The band gaps of 9 crystals that contain indium were calculated with PBEsol in the unnamed code, and the results are collected in the following table. The mean atomic mass is simply obtained from the formula of each crystal, not from the calculations.

```
crystal	structure	mean atomic mass (u)	band gap (eV)
InSe	P2/m	96.9	0.47
GaIn7As8	F-43m	92.1	0.00
GaIn3As4	Amm2	89.2	0.00
Al3InSb4	Cm	85.4	0.90
In2S3	I4_1/amd	65.2	0.93
GaInP2	Ima2	61.6	0.76
CdIn2O4	Fd-3m	58.0	0.98
InP3	R-3m	51.9	0.00
Ti2InB2	P-6m2	46.4	0.00
```

No clear connection between the band gap and the mean atomic mass can be read from these values.